# Crystals of space group P3m1 that contain tin: elastic constant C13, elastic constant C44, mean nearest-neighbour distance and elastic constant C33

For 7 crystals of space group P3m1 that contain tin, the elastic constant C13, elastic constant C44, mean nearest-neighbour distance and elastic constant C33 were calculated with PBEsol in VASP 6.6.1 and collected in the table below.

| crystal | C13 (GPa) | C44 (GPa) | mean nearest-neighbour distance (Å) | C33 (GPa) |
|---|---|---|---|---|
| Sn3TeSeS | 41.4 | 51.04 | 2.9554 | 74.9 |
| Ge2SnTe2Se | 28.9 | 40.06 | 2.8514 | 56.0 |
| Ge2SnS3 | 35.6 | 35.78 | 2.6436 | 57.6 |
| SiGe3Sn2 | 28.1 | 32.79 | 2.5236 | 123.5 |
| ZnCdNiSn | 62.1 | 21.15 | 2.5152 | 148.0 |
| ZnSnAsP | 25.3 | 21.49 | 2.4504 | 122.3 |
| Si7Sn | 35.2 | 40.69 | 2.3827 | 188.4 |

A larger mean nearest-neighbour distance mostly went together with a lower elastic constant C33. Compared with Ge2SnTe2Se, Sn3TeSeS had a larger mean nearest-neighbour distance, 2.9554 Å against 2.8514 Å, but a higher elastic constant C33, 74.9 GPa against 56.0 GPa, contrary to the tendency.